Here we look at 11 crystals that contain niobium. Their volume per atom, density and Fermi velocity, given in the table, come from calculations with rev-vdW-DF2 carried out in CP2K. Note that the column for the mean atomic mass comes from the formula alone and not from the calculations.

| crystal | volume per atom (Å³) | density (g/cm³) | mean atomic mass (u) | mean Fermi velocity (×10⁵ m/s) |
|---|---|---|---|---|
| NbSe2 (R-3m) | 22.53 | 6.16 | 83.6 | 4.41 |
| NbSiC2 (R3m) | 12.76 | 4.72 | 36.3 | 2.98 |
| NbC (zinc blende) | 14.21 | 6.13 | 52.5 | 5.29 |
| NbAg (Pmma) | 17.54 | 9.50 | 100.4 | 4.55 |
| NbBrN (P3m1) | 17.93 | 5.77 | 62.3 | 2.03 |
| NbAl (I4_1/amd) | 16.97 | 5.87 | 59.9 | 4.29 |
| NbPt2 (I4/mmm) | 16.31 | 16.39 | 161.0 | 4.71 |
| NbO2 (CdI2 type) | 12.77 | 5.41 | 41.6 | 2.31 |
| NbBiCl (P3m1) | 24.10 | 7.75 | 112.4 | 4.11 |
| NbSe2 (CdI2 type) | 21.95 | 6.33 | 83.6 | 4.68 |
| NbP (P6_3/mmc) | 19.36 | 5.31 | 61.9 | 4.34 |

The density is highest for NbPt2, at 16.39 g/cm³, and lowest for NbSiC2, at 4.72 g/cm³. If we order the crystals by density, the mean atomic mass mostly increases along the list, so a higher density tends to come with a higher mean atomic mass. A case that runs against it is NbC, whose density of 6.13 g/cm³ exceeds the 5.77 g/cm³ of NbBrN, while its mean atomic mass of 52.5 u is lower than the value for NbBrN, 62.3 u. The heavier atoms of NbBrN would by themselves raise its density, yet NbBrN is still less dense than NbC. What makes the difference is that each of its atoms takes up more room, 17.93 Å³ against 14.21 Å³, and since density is mean atomic mass divided by volume per atom, this is enough to reverse the order.